## The distance to the site's neighbours, maximum gap near the Fermi level and substitution energy of point defects in crystals that contain nitrogen

The table below lists the distance to the site's neighbours, maximum gap near the Fermi level and substitution energy of 15 point defects in crystals that contain nitrogen. All values were calculated with PBEsol in the unnamed code.

| crystal | crystal structure | defect | mean distance to neighbours (Å) | max. gap near the Fermi level (eV) | substitution energy (eV) |
|---|---|---|---|---|---|
| MgGa2GeN4 | I-4 | Sc-doped, cell of 40 atoms | 2.047 | 2.012 | -1.746 |
| AlN | zinc blende | O-doped, cell of 54 atoms | 1.962 | 3.151 | -0.942 |
| Y3InN4 | I4/mmm | Sn-doped, cell of 32 atoms | 2.397 | 0.339 | 0.404 |
| Sc2Al2InN5 | R3m | Zn-doped, cell of 40 atoms | 2.258 | 0.817 | 0.557 |
| ZnCN2 | I-42d | Cd-doped, cell of 48 atoms | 2.194 | 3.301 | 0.795 |
| CdSiN2 | Pna2_1 | P-doped, cell of 32 atoms | 2.160 | 1.092 | 2.169 |
| GaN | zinc blende | P-doped, cell of 54 atoms | 2.190 | 1.260 | 2.368 |
| Ge3Sn3N8 | C2 | Sb-doped, cell of 28 atoms | 2.027 | 0.225 | 2.473 |
| MnCN2 | R-3m | As-doped, cell of 32 atoms | 1.727 | 0.251 | 3.206 |
| Sc2GaN3 | Cmc2_1 | Mg-doped, cell of 36 atoms | 2.192 | 1.217 | 3.226 |
| Sc2GaInN4 | P2_1/m | Pb-doped, cell of 32 atoms | 2.323 | 0.835 | 3.536 |
| Si2CN4 | Aea2 | Sn-doped, cell of 28 atoms | 1.884 | 1.914 | 3.779 |
| ScAl2GaN4 | Pm | C-doped, +3% biaxial strain in the (010) plane, cell of 32 atoms | 2.076 | 1.982 | 4.165 |
| Zn2PN3 | Cmc2_1 | Sb-doped, cell of 36 atoms | 2.306 | 1.298 | 5.708 |
| Hf3N4 | I-43d | Cu-doped, cell of 28 atoms | 2.348 | 0.846 | 7.657 |

The distance to the site's neighbours is largest for Sn-doped Y3InN4 (2.397 Å). It is smallest for As-doped MnCN2 (1.727 Å). In these data, the distance to the site's neighbours and the maximum gap near the Fermi level appear unrelated. With a distance to the site's neighbours of 2.194 Å, Cd-doped ZnCN2 is close to Mg-doped Sc2GaN3 at 2.192 Å. Its maximum gap near the Fermi level of 3.301 eV, however, lies well apart from the 1.217 eV of Mg-doped Sc2GaN3. The defects are neutral. Their energies refer to atoms exchanged with the pure elements.